This table gives the formation energy and mean nearest-neighbour distance of 9 crystals that contain oxygen, as obtained from WC calculations carried out in Quantum ESPRESSO 7.5.

```
crystal         structure  formation energy (eV/atom)  mean nearest-neighbour distance (Å)
SrTiO3   cubic perovskite                     -3.2668                               2.1097
LuNbO4              P-4m2                     -3.1122                               2.0502
KNb4O5F            P4/mmm                     -2.3997                               2.1638
HfGeO4             P4/mmm                     -2.1932                               2.1189
WMoO6                P4mm                     -2.0606                               1.8145
ZnIn2O4            spinel                     -1.5694                               2.0667
TiGeN2O                Cc                     -1.2198                               1.8054
TiGeP2O                Cc                     -0.7139                               1.9974
AgNO3                 R3m                     -0.2451                               1.5329
```

The formation energy is highest for AgNO3 (-0.2451 eV/atom) and lowest for SrTiO3 (-3.2668 eV/atom). In most cases, a higher formation energy goes together with a smaller mean nearest-neighbour distance. The trend does not hold for KNb4O5F and SrTiO3. Although KNb4O5F has the higher formation energy of the two (-2.3997 eV/atom against -3.2668 eV/atom), its mean nearest-neighbour distance is larger than that of SrTiO3 (2.1638 Å against 2.1097 Å).